# Point defects in crystals that contain oxygen: substitution energy, distance to the site's neighbours and change in volume per atom

For 10 point defects in crystals that contain oxygen, the table gives the substitution energy, distance to the site's neighbours and change in volume per atom as calculated in SevenNet 0.13.0 at the SevenNet-0 level.

```
crystal     crystal structure                                                              defect  substitution energy (eV)  mean distance to neighbours (Å)  change in volume (%)
Zn2Al3InO8                 Cm                                           F-doped, cell of 28 atoms                      0.08                            2.255                 2.443
TiO2                 I4_1/amd  F-doped, +2.4% biaxial strain in the (001) plane, cell of 30 atoms                     -0.57                            2.144                 0.347
SnO2                 P4_2/mnm                                           B-doped, cell of 24 atoms                      1.66                            2.095                -0.878
Zn2GeSnO6                  R3                                           F-doped, cell of 40 atoms                     -0.18                            2.264                 1.801
SrTiO3                 I4/mcm                                          Ru-doped, cell of 40 atoms                      6.85                            2.005                 0.274
LiO                  P6_3/mmc                                           F-doped, cell of 32 atoms                     -2.42                            1.963                 2.232
TaNbO5                 Pmc2_1                                           N-doped, cell of 28 atoms                      4.37                            2.037                -0.543
MgO                 rock salt                                          Li-doped, cell of 32 atoms                      2.50                            2.179                 0.046
BaSnO3       cubic perovskite                                          Sr-doped, cell of 35 atoms                      0.07                            2.922                -0.768
SnSiO4                 C222_1                                          Ga-doped, cell of 24 atoms                      0.68                            1.841                -0.080
```

Sr-doped BaSnO3 has the largest distance to the site's neighbours in the table, 2.922 Å, and Ga-doped SnSiO4 has the smallest distance to the site's neighbours, 1.841 Å. Knowing the distance to the site's neighbours of a crystal in this table tells little about its substitution energy.

The defects are neutral. Their energies refer to atoms exchanged with the pure elements.